Crystals with the rock-salt structure: band gaps

So far, 9 crystals with the rock-salt structure have been calculated with PBE+D4 in the unnamed code, and their band gaps are listed in the table. The mean atomic mass is not a calculated result but follows from the formula.

```
crystal  mean atomic mass (u)  band gap (eV)
NaH                     12.00           3.85
CaO                     28.04           3.65
NiO                     37.35           2.06
MgSe                    51.64           1.83
BN                      12.41           1.28
ZnSe                    72.18           0.00
HfB                     94.65           0.00
BAs                     42.87           0.00
TiC                     29.94           0.00
```

Of the crystals listed, 3 contain boron. Their mean band gap is 0.43 eV, while the remaining ones average 1.90 eV. With some exceptions, the crystals whose mean atomic mass is higher show a smaller band gap. For MgSe and TiC, things go the other way: MgSe leads in mean atomic mass with 51.64 u against 29.94 u, but its band gap is larger, at 1.83 eV compared with 0.00 eV. NiO and BN also go against the tendency. Although the mean atomic mass of NiO is higher (37.35 u against 12.41 u), its band gap of 2.06 eV is larger than the 1.28 eV found for BN.